Maximum gap near the Fermi level, defect formation energy and maximum shift of a host atom of antimony vacancies: calculated values

Calculations with PBE+D3(BJ) in the unnamed plane-wave code provided the maximum gap near the Fermi level, defect formation energy and maximum shift of a host atom of the 7 antimony vacancies collected in the following table.

\begin{tabular}{lrrrrr}
\hline
crystal & crystal structure & defect & max. gap near the Fermi level (eV) & defect formation energy (eV) & max. shift of a host atom (Å) \\
\hline
BiSbN2F2 & C2/c & Sb vacancy, cell of 23 atoms & 1.03 & 7.77 & 0.85 \\
BiSbS3 & P2\_1/m & Sb vacancy, cell of 29 atoms & 0.79 & 2.73 & 0.29 \\
Sb2Se3 & Pnma & Sb vacancy (6-fold site), cell of 39 atoms & 0.80 & 2.73 & 0.28 \\
BiSb5Te9 & Cm & Sb vacancy (site 5 of 5), cell of 29 atoms & 0.32 & 1.72 & 0.19 \\
Sb2Te2S & R3m & Sb vacancy (3-fold site), cell of 34 atoms & 0.56 & 1.68 & 0.29 \\
Sb2Te3 & R-3m & Sb vacancy, cell of 34 atoms & 0.21 & 1.28 & 0.15 \\
BiSb3Te5Se & Cm & Sb vacancy (site 3 of 3), cell of 29 atoms & 0.37 & 1.76 & 0.13 \\
\hline
\end{tabular}

The table shows a tendency for the maximum shift of a host atom to increase along with the maximum gap near the Fermi level, such that crystals with a larger maximum gap near the Fermi level mostly have a larger maximum shift of a host atom. One deviation concerns the Sb vacancy in Sb2Se3 and the Sb vacancy in Sb2Te2S. The maximum gap near the Fermi level is larger for the Sb vacancy in Sb2Se3, at 0.80 eV against 0.56 eV, but the maximum shift of a host atom of the Sb vacancy in Sb2Se3, 0.28 Å, is smaller than that of the Sb vacancy in Sb2Te2S, 0.29 Å. The values of the maximum shift of a host atom span the interval between 0.13 Å, found for the Sb vacancy in BiSb3Te5Se, and 0.85 Å, found for the Sb vacancy in BiSbN2F2. Energies are given for neutral defects, with the pure elements serving as the reference for atoms added or removed.